The band gap and mean nearest-neighbour distance of 7 crystals of space group P-4m2 were calculated with r2SCAN in VASP and are gathered in the table that follows.

| crystal | band gap (eV) | mean nearest-neighbour distance (Å) |
|---|---|---|
| Mg2Co3Cu3C2 | 0.00 | 2.05 |
| ZnSiP2 | 1.00 | 2.29 |
| ZnGeP2 | 0.45 | 2.34 |
| ZnSnP2 | 0.87 | 2.41 |
| Al2Ni2CuPt | 0.00 | 2.42 |
| AlIrMo6 | 0.00 | 2.54 |
| ZrTiPd2Sn2 | 0.56 | 2.71 |

The band gap follows no steady course down the group in the series ZnSiP2 1.00 eV, ZnGeP2 0.45 eV, ZnSnP2 0.87 eV. Across these crystals, knowing the band gap says little about the mean nearest-neighbour distance. Taking only the 3 crystals that contain zinc, the band gap averages 0.77 eV, whereas the others average 0.14 eV.